Computed mean nearest-neighbour distance and surface energy across films with (001) faces

For each of 14 films with (001) faces, the mean nearest-neighbour distance and surface energy were calculated with SevenNet-l3i5, using SevenNet, and are entered in the table.

| crystal | crystal structure | film | mean nearest-neighbour distance (Å) | surface energy (J/m²) |
|---|---|---|---|---|
| ZrSiO4(001) | I4_1/a | 10.6 Å | 1.747 | 0.898 |
| ZrTiO4(001) | P2/c | 7.6 Å | 1.942 | 0.929 |
| YNbO4(001) | P2/c | 10.5 Å | 1.971 | 0.802 |
| ZnSnO3(001) | C2/m | 15.3 Å | 1.993 | 0.781 |
| Hf3CN2(001) | Immm | 19.3 Å | 2.240 | 1.905 |
| NiGe(001) | Pnma | 5.8 Å | 2.350 | 0.973 |
| Co3Cu2(001) | C2/m | 3.9 Å | 2.396 | 1.632 |
| PtSi(001) | Pnma | 8.9 Å | 2.448 | 1.268 |
| GaMo4Se8(001) | F-43m | 10.1 Å | 2.474 | 0.247 |
| PdTeSe(001) | C2/m | 5.8 Å | 2.546 | 0.199 |
| MoSi2(001) | I4/mmm | 11.7 Å | 2.630 | 1.682 |
| LaTiGe2(001) | Cmcm | 6.2 Å | 2.727 | 1.031 |
| AuSn4(001) | Ccce | 13.3 Å | 2.836 | 0.283 |
| Hf2Au(001) | I4/mmm | 17.3 Å | 2.944 | 1.998 |

The mean nearest-neighbour distance does not follow the surface energy in any obvious way across these crystals. Range of surface energy: from 0.199 J/m² for PdTeSe(001) up to 1.998 J/m² for Hf2Au(001).